**Calculated band gap and lattice parameter a for crystals of space group R-3m that contain sulfur**

For 11 crystals of space group R-3m that contain sulfur, I calculated the band gap and lattice parameter a with WC in GPAW 26.7.0, and the results are in the table below.

```
crystal  band gap (eV)  a (Å)
KLuS2            2.120   3.91
Mg2SeS           1.974   3.76
LuAgS2           1.858   3.89
MgCdS2           1.346   3.75
RbBiS2           1.277   4.12
MgS2             0.884   3.94
CdPbS2           0.698   4.00
CdSnS2           0.148   3.97
Ga2TeS           0.000   3.90
Ni2SeS           0.000   3.41
Cd2SeS           0.000   3.90
```

With 3.89 Å for LuAgS2 and 3.90 Å for Ga2TeS, the lattice parameter a is close, but the band gap comes out at 1.858 eV and 0.000 eV respectively. No clear link shows up between the lattice parameter a and the band gap in this set.